Using UPET with PET-OMat-S, we computed elastic constant C13 and shear modulus for 10 crystals of space group P3m1. The values follow. Unlike the other columns, the mean atomic mass follows from the formula alone.

| crystal | mean atomic mass (u) | C13 (GPa) | shear modulus (GPa) |
|---|---|---|---|
| AlInB4N6 | 22 | 111.91 | 176.33 |
| Co7Pd3 | 73 | 106.75 | 79.67 |
| MnCo6Ni5 | 59 | 73.26 | 91.58 |
| Al2B2P3N | 23 | 63.13 | 81.08 |
| Si5Ge5C2 | 44 | 48.32 | 48.86 |
| ZnCuSeS | 60 | 45.47 | 21.54 |
| MgCd5Se4S2 | 81 | 32.44 | 16.01 |
| Ge2SnPb3C2 | 114 | 32.31 | 25.02 |
| In6AsP5 | 77 | 27.19 | 30.03 |
| Ge3Pb2C3 | 84 | 7.26 | 39.12 |

Crystals whose mean atomic mass is higher tend to have a lower elastic constant C13. One case against the tendency is Co7Pd3 versus Si5Ge5C2: mean atomic mass 73 u against 44 u, but elastic constant C13 106.75 GPa against 48.32 GPa, so the elastic constant C13 of Co7Pd3 is higher. Of all entries, AlInB4N6 has the highest elastic constant C13, at 111.91 GPa, and Ge3Pb2C3 the lowest, at 7.26 GPa.